### Results for crystals that contain manganese: minimum optical phonon frequency, Debye temperature and longitudinal speed of sound

Listed below are 11 crystals that contain manganese together with their minimum optical phonon frequency, Debye temperature and longitudinal speed of sound. Each value comes from a calculation with PET-OMat-S in UPET 0.3.1.

| crystal | structure | min. optical phonon at Γ (cm⁻¹) | elastic Debye temperature (K) | longitudinal speed of sound (km/s) |
|---|---|---|---|---|
| Hf3Mn | P4/mmm | 67.91 | 220.64 | 3.59 |
| HfMn6Ga6 | P6/mmm | 63.65 | 378.72 | 4.83 |
| MnPBr | Pca2_1 | 84.50 | 356.98 | 4.99 |
| VMnAs2 | P-3m1 | 180.31 | 383.42 | 5.16 |
| Mn7FeNi8 | Fmmm | 101.99 | 342.29 | 5.29 |
| Mn2Fe3Pt3 | Pmm2 | 77.02 | 394.86 | 5.30 |
| Mn9Ni2Pt | P4/mmm | 95.14 | 461.06 | 5.40 |
| MnFeCo3Ni3 | P-4m2 | 156.71 | 456.48 | 5.65 |
| Mn4Co2SiSn | P-4m2 | 132.89 | 465.25 | 6.13 |
| MnRuP2 | P2_1/m | 119.65 | 551.00 | 6.82 |
| Mn3CoB4 | Pm | 203.39 | 792.00 | 8.25 |

The minimum optical phonon frequency and the longitudinal speed of sound mostly move in the same direction. A crystal with a higher minimum optical phonon frequency usually also has a higher longitudinal speed of sound. One exception: VMnAs2 has a higher minimum optical phonon frequency than Mn9Ni2Pt (180.31 cm⁻¹ against 95.14 cm⁻¹), while the longitudinal speed of sound of VMnAs2 is lower (5.16 km/s against 5.40 km/s). Another exception is MnFeCo3Ni3 compared with MnRuP2. The minimum optical phonon frequency of MnFeCo3Ni3 is higher, at 156.71 cm⁻¹ versus 119.65 cm⁻¹, but its longitudinal speed of sound (5.65 km/s) is lower than that of MnRuP2 (6.82 km/s). At the upper end of the minimum optical phonon frequency values is Mn3CoB4, with 203.39 cm⁻¹. At the lower end is HfMn6Ga6, with 63.65 cm⁻¹.